# Minimum direct gap and lattice parameter a for crystals of space group P3m1 that contain selenium, as calculated

For 8 crystals of space group P3m1 that contain selenium, the table gives the minimum direct gap and lattice parameter a. These are calculated values, obtained with optB88-vdW in SIESTA.

```
crystal,minimum direct gap (eV),a (Å)
ZnBeSe2,2.2,3.8400
Al4Se3S,2.0,3.7604
Al4Te2SeS,1.2,3.9326
Mg3HgSeS3,0.9,4.1444
ZnCdSe2,0.6,4.2274
Ga4Te2SeS,0.4,3.9696
In4Se3S,0.2,4.0770
Zn2Cd3HgSe6,0.2,4.2722
```

On the whole, the lattice parameter a is smaller where the minimum direct gap is larger, although this is a tendency and not a strict rule. Mg3HgSeS3 and Ga4Te2SeS go against this. Although Mg3HgSeS3 has the larger minimum direct gap of the two (0.9 eV and 0.4 eV), its lattice parameter a of 4.1444 Å is larger than the 3.9696 Å of Ga4Te2SeS. The lattice parameter a ranges from 3.7604 Å for Al4Se3S up to 4.2722 Å for Zn2Cd3HgSe6.